Effective electron mass and band gap for a set of crystals that contain oxygen

Below are 11 crystals that contain oxygen with their effective electron mass and band gap, all computed with PBEsol using VASP 6.6.1. Band gaps calculated with PBEsol are usually smaller than measured ones. These results say nothing about whether every crystal listed can be made. Some have only been proposed on paper.

| crystal | structure | electron mass (mₑ) | band gap (eV) |
|---|---|---|---|
| Ca2ZrTiO6 | R3m | 1.05 | 2.8 |
| Sc2ZnGeO6 | I4/m | 1.66 | 1.8 |
| BaLiCuO2 | P-4m2 | 0.47 | 2.0 |
| YTaO4 | P2_1 | 1.39 | 3.1 |
| MgZnGe2O4 | Cm | 0.64 | 1.2 |
| Ti2GeSnO8 | Immm | 0.57 | 1.5 |
| Ba3Ti2SnO9 | Cmm2 | 1.06 | 2.4 |
| ScInO3 | I4/mcm | 1.59 | 1.4 |
| LaSn2BiO6 | R-3 | 0.99 | 1.1 |
| Zr3SiO8 | Amm2 | 1.22 | 3.4 |
| CaHfAl2O6 | P4/mmm | 0.55 | 2.2 |

Zr3SiO8 has the largest band gap in the table (3.4 eV), and LaSn2BiO6 has the smallest band gap (1.1 eV). No pattern connecting band gap and effective electron mass emerges from this table. Mean band gap: 1.5 eV for the 3 crystals that contain germanium, 2.3 eV for the remaining ones.